This table holds 13 crystals that contain molybdenum. Its columns give the Poisson's ratio, volume per atom, longitudinal speed of sound and Debye temperature. All values came from PET-OMat-S calculations in UPET.

```json
[
  {"crystal": "Co4Ru2WMo (Amm2)", "Poisson's ratio": 0.280, "volume per atom (Å³)": 12.449, "longitudinal speed of sound (km/s)": 6.0, "elastic Debye temperature (K)": 474.8},
  {"crystal": "Zr2MnMoB8 (Pmmm)", "Poisson's ratio": 0.195, "volume per atom (Å³)": 9.267, "longitudinal speed of sound (km/s)": 8.9, "elastic Debye temperature (K)": 860.9},
  {"crystal": "CoMoSi (half-Heusler)", "Poisson's ratio": 0.334, "volume per atom (Å³)": 14.215, "longitudinal speed of sound (km/s)": 6.1, "elastic Debye temperature (K)": 420.5},
  {"crystal": "NbMo3N4 (P-6m2)", "Poisson's ratio": 0.244, "volume per atom (Å³)": 10.303, "longitudinal speed of sound (km/s)": 8.5, "elastic Debye temperature (K)": 747.3},
  {"crystal": "Zr3CrMo4N8 (P3m1)", "Poisson's ratio": 0.271, "volume per atom (Å³)": 10.789, "longitudinal speed of sound (km/s)": 7.6, "elastic Debye temperature (K)": 636.6},
  {"crystal": "NbMo2 (P-3m1)", "Poisson's ratio": 0.338, "volume per atom (Å³)": 16.525, "longitudinal speed of sound (km/s)": 5.9, "elastic Debye temperature (K)": 384.9},
  {"crystal": "FeMoAs2 (Pmn2_1)", "Poisson's ratio": 0.285, "volume per atom (Å³)": 15.513, "longitudinal speed of sound (km/s)": 5.3, "elastic Debye temperature (K)": 386.1},
  {"crystal": "CrMoCN (P-6m2)", "Poisson's ratio": 0.243, "volume per atom (Å³)": 9.223, "longitudinal speed of sound (km/s)": 9.0, "elastic Debye temperature (K)": 821.5},
  {"crystal": "NbMoN2 (P-3m1)", "Poisson's ratio": 0.249, "volume per atom (Å³)": 10.563, "longitudinal speed of sound (km/s)": 8.2, "elastic Debye temperature (K)": 715.6},
  {"crystal": "NbCoMo (Ima2)", "Poisson's ratio": 0.343, "volume per atom (Å³)": 14.832, "longitudinal speed of sound (km/s)": 5.8, "elastic Debye temperature (K)": 388.2},
  {"crystal": "ZrTiMo2O8 (C222)", "Poisson's ratio": 0.386, "volume per atom (Å³)": 13.329, "longitudinal speed of sound (km/s)": 6.8, "elastic Debye temperature (K)": 414.9},
  {"crystal": "ZrHf2MoN4 (P2/m)", "Poisson's ratio": 0.303, "volume per atom (Å³)": 11.414, "longitudinal speed of sound (km/s)": 6.2, "elastic Debye temperature (K)": 487.4},
  {"crystal": "SrMoO3 (cubic perovskite)", "Poisson's ratio": 0.347, "volume per atom (Å³)": 13.446, "longitudinal speed of sound (km/s)": 6.2, "elastic Debye temperature (K)": 423.5}
]
```

A higher Poisson's ratio generally went with a lower Debye temperature. This was a tendency, not a strict rule. An exception appeared with SrMoO3. Its Poisson's ratio of 0.347 exceeded the 0.285 of FeMoAs2. Its Debye temperature of 423.5 K was nonetheless higher than that of FeMoAs2, which was 386.1 K. Likewise, ZrTiMo2O8 did not follow the pattern when set against NbMo2. Its Poisson's ratio was higher: 0.386 compared with 0.338. Its Debye temperature was nevertheless higher: 414.9 K compared with 384.9 K. The 5 crystals that contain nitrogen had a mean Poisson's ratio of 0.262. The others averaged 0.314.

These calculations did not show whether every crystal here can be made. Some exist only on paper.